The table below gives elastic constant C11 and shear modulus for 10 crystals that contain tantalum. All values were obtained from LDA calculations carried out in GPAW 26.7.0.

<table>
<tr><th>crystal</th><th>C11 (GPa)</th><th>shear modulus (GPa)</th></tr>
<tr><td>TaC (rock salt)</td><td>812.8</td><td>239.76</td></tr>
<tr><td>TaNbC2 (P4/mmm)</td><td>667.6</td><td>254.22</td></tr>
<tr><td>TaMoC2 (P-6m2)</td><td>566.9</td><td>192.21</td></tr>
<tr><td>HfTaC2 (P-3m1)</td><td>520.4</td><td>173.40</td></tr>
<tr><td>TaW2 (I4/mmm)</td><td>504.0</td><td>134.62</td></tr>
<tr><td>TaMnAlIr (F-43m)</td><td>433.2</td><td>129.57</td></tr>
<tr><td>TaMo (CsCl type)</td><td>429.9</td><td>93.78</td></tr>
<tr><td>TaC (zinc blende)</td><td>352.1</td><td>86.60</td></tr>
<tr><td>TaGaCu2 (Heusler)</td><td>206.3</td><td>30.35</td></tr>
<tr><td>TiTaCu2 (Heusler)</td><td>201.1</td><td>30.94</td></tr>
</table>

Of all entries, TaC (rock salt) shows the highest elastic constant C11 and TiTaCu2 the lowest, at 812.8 GPa and 201.1 GPa respectively. Crystals with a higher shear modulus tend to have a higher elastic constant C11 as well, although the trend is not strict.

Compared with TaC (rock salt), TaNbC2 has a higher shear modulus (254.22 GPa versus 239.76 GPa) but an elastic constant C11 that is lower (667.6 GPa versus 812.8 GPa), contrary to the general tendency. A mean elastic constant C11 of 584.0 GPa is found for the 5 crystals that contain carbon, compared with 354.9 GPa for the rest.